**Computed minimum direct gap and effective electron mass for crystals of four elements**

For 7 crystals of four elements, the minimum direct gap and effective electron mass were calculated with r2SCAN using GPAW 26.7.0. The results are tabulated below. The mean atomic mass in the table was not calculated in these runs. It follows from the formula.

```
crystal      structure  minimum direct gap (eV)  electron mass (mₑ)  mean atomic mass (u)
NbAlSi2O8        I-4m2                    4.016               1.638                 25.34
YAl3InN5          Imm2                    1.992               0.474                 35.47
KScZr2O6          Amm2                    4.188               1.631                 36.25
Zr2HfTiO8        I-42m                    4.029               2.926                 44.73
MgCdSn2O6           R3                    2.550               0.260                 47.01
Al3In2SbAs4         Cm                    0.777               0.087                 73.20
SnPb5TeSe5        P3m1                    0.514               0.148                139.76
```

A larger effective electron mass tended to go with a larger minimum direct gap in this table. One case ran the other way: NbAlSi2O8, with the larger effective electron mass (1.638 mₑ against 1.631 mₑ for KScZr2O6), had a minimum direct gap of 4.016 eV, smaller than the 4.188 eV of KScZr2O6. The 4 crystals that contain oxygen had a mean effective electron mass of 1.614 mₑ. The others had a mean of 0.236 mₑ. The effective electron mass was largest for Zr2HfTiO8 (2.926 mₑ) and smallest for Al3In2SbAs4 (0.087 mₑ).